Below are 12 crystals that contain zinc. Their density and volume per atom come from calculations with PET-MAD-S 1.6+D3(BJ), run in UPET. The mean atomic mass is not a calculated result. It follows directly from the formula of each crystal.

\begin{tabular}{lrrr}
\hline
crystal & density (g/cm³) & mean atomic mass (u) & volume per atom (Å³) \\
\hline
ZnCdO2 (R3m) & 6.353 & 52.4 & 13.71 \\
ZnCdO2 (P3m1) & 6.338 & 52.4 & 13.74 \\
Zn5HgTe6 (Cm) & 6.173 & 107.8 & 28.99 \\
ZnCd5Se6 (R3) & 5.596 & 91.8 & 27.23 \\
ZnIn2Se4 (I-4) & 5.418 & 87.3 & 26.75 \\
ZnBe3Cd2Te3Se3 (P31m) & 5.371 & 78.1 & 24.14 \\
ZnCdAsI (R3m) & 5.237 & 94.9 & 30.09 \\
Zn2TeS (R3m) & 5.128 & 72.6 & 23.51 \\
Zn4Se3S (Pm) & 5.100 & 66.3 & 21.59 \\
ZnCdSeS (Cm) & 5.088 & 72.2 & 23.56 \\
ZnIn2S4 (P6\_3mc) & 4.432 & 60.5 & 22.65 \\
ZnCdBrCl3 (P3m1) & 4.245 & 60.7 & 23.73 \\
\hline
\end{tabular}

Compare the columns for volume per atom and mean atomic mass. Where the volume per atom is larger, the mean atomic mass is mostly higher too. ZnCdBrCl3 and Zn2TeS go against this tendency. ZnCdBrCl3 has the larger volume per atom of the two (23.73 Å³ and 23.51 Å³), but its mean atomic mass of 60.7 u is lower than that of Zn2TeS, which is 72.6 u. The largest volume per atom in this set belongs to ZnCdAsI, and the smallest volume per atom belongs to ZnCdO2 (R3m). Their values are 30.09 Å³ and 13.71 Å³.